What follows is a table of 11 films that contain magnesium together with their mean nearest-neighbour distance, ionisation energy and minimum direct gap, each value calculated with PBEsol in VASP 6.6.1.

| crystal | crystal structure | film | mean nearest-neighbour distance (Å) | ionisation energy (eV) | minimum direct gap (eV) |
|---|---|---|---|---|---|
| BaMgC2O6(11-20) | R-3m | 10.1 Å | 1.4987 | 6.591 | 3.837 |
| MgSiN2(010) | Pna2_1 | 6.5 Å | 1.7745 | 5.457 | 3.016 |
| MgWO4(001) | P2/c | 7.4 Å | 1.8501 | 6.918 | 2.899 |
| MgBeSe2(11-20) | P3m1 | 5.8 Å | 2.2666 | 5.868 | 2.765 |
| MgCd3Se2S2(010) | Cm | 4.2 Å | 2.4530 | 6.044 | 2.285 |
| Mg3Zn2CdTe6(10-10) | P31m | 13.4 Å | 2.6682 | 5.577 | 1.931 |
| MgZnCd2O4(11-20) | P3m1 | 6.8 Å | 1.9981 | 5.644 | 0.961 |
| MgCd3O4(010) | Amm2 | 13.0 Å | 2.0560 | 5.572 | 0.542 |
| MgSiAs2(11-20) | – | 10 Å, As at the surface | 2.3642 | 4.729 | 0.416 |
| MgTiNi2Bi2(11-20) | R3m | 4.3 Å | 2.4252 | 4.174 | 0.352 |
| Mg3Zn2O5(100) | C2/m | 13.0 Å | 2.0157 | 4.177 | 0.209 |

Across the table, crystals with a larger minimum direct gap mostly have a higher ionisation energy as well, although the link is not strict. One exception is MgSiN2(010) compared with MgCd3Se2S2(010). Although the minimum direct gap of MgSiN2(010) is larger, at 3.016 eV against 2.285 eV, its ionisation energy of 5.457 eV is lower than the 6.044 eV of MgCd3Se2S2(010). Looking at the minimum direct gap column, BaMgC2O6(11-20) stands at the top with 3.837 eV, whereas Mg3Zn2O5(100), at 0.209 eV, has the smallest minimum direct gap of the table.